# Calculated gap between filled and empty levels and maximum atomic spin moment for point defects in crystals that contain oxygen

Below are the gap between filled and empty levels and maximum atomic spin moment of 8 point defects in crystals that contain oxygen, all calculated with HSEsol in VASP. For the geometries, I used structures relaxed with r2SCAN.

```
crystal    crystal structure                        defect  gap between filled and empty levels (eV)  max. spin moment of an atom (μB)
NaReO4                I4_1/a  Na vacancy, cell of 23 atoms                                     0.000                               0.1
SiO2                  P3_221                      16.7% Au                                     1.259                               0.3
GeSn3O8                 Cmmm     V-doped, cell of 24 atoms                                     3.037                               1.0
Sc2GaInO6                 R3  In vacancy, cell of 39 atoms                                     1.877                               0.6
SrTiO3                I4/mcm    Mn-doped, cell of 40 atoms                                     2.713                               2.9
Zr2HfTiO8              I-42m     P-doped, cell of 24 atoms                                     0.873                               0.3
Rh2O3                   R-3c  Rh vacancy, cell of 39 atoms                                     1.073                               0.4
MnWO4                   P2/c   W vacancy, cell of 23 atoms                                     1.713                               3.8
```

Crystals with a larger gap between filled and empty levels mostly have a larger maximum atomic spin moment as well, though not in every case. V-doped GeSn3O8 and the W vacancy in MnWO4 go the other way. The gap between filled and empty levels is 3.037 eV for V-doped GeSn3O8 and 1.713 eV for the W vacancy in MnWO4, so larger for V-doped GeSn3O8, but the maximum atomic spin moment of V-doped GeSn3O8 is smaller, 1.0 μB against 3.8 μB. V-doped GeSn3O8 has the largest gap between filled and empty levels in the table, at 3.037 eV, and the Na vacancy in NaReO4 the smallest, at 0.000 eV.